Calculated mean nearest-neighbour distance, Fermi velocity and density of crystals of space group R-3m that contain lithium

The table below gives the mean nearest-neighbour distance, Fermi velocity and density of 6 crystals of space group R-3m that contain lithium, all calculated with PBE in SIESTA.

<table>
<tr><th>crystal</th><th>mean nearest-neighbour distance (Å)</th><th>mean Fermi velocity (×10⁵ m/s)</th><th>density (g/cm³)</th></tr>
<tr><td>LiTiO2</td><td>2.0827</td><td>4.137</td><td>3.89</td></tr>
<tr><td>LiCu</td><td>2.6130</td><td>9.018</td><td>4.63</td></tr>
<tr><td>LiAg</td><td>2.7739</td><td>10.266</td><td>5.82</td></tr>
<tr><td>SrLi2Ga</td><td>2.8628</td><td>4.050</td><td>2.90</td></tr>
<tr><td>Li</td><td>3.0331</td><td>7.752</td><td>0.58</td></tr>
<tr><td>LiAu</td><td>2.7160</td><td>10.216</td><td>10.68</td></tr>
</table>

As a rule, though not without exceptions, the crystals whose Fermi velocity is higher also have the higher density. The tendency does not hold for LiAg and LiAu. With a Fermi velocity of 10.266 ×10⁵ m/s, LiAg exceeds LiAu (10.216 ×10⁵ m/s), while its density of 5.82 g/cm³ is lower than the 10.68 g/cm³ of LiAu. For LiCu 9.018 ×10⁵ m/s, LiAg 10.266 ×10⁵ m/s, LiAu 10.216 ×10⁵ m/s, where one element moves down its group, the Fermi velocity shows no consistent trend. Close agreement in Fermi velocity between LiAg and LiAu (10.266 ×10⁵ m/s against 10.216 ×10⁵ m/s) is not matched in density, where the values are 5.82 g/cm³ and 10.68 g/cm³.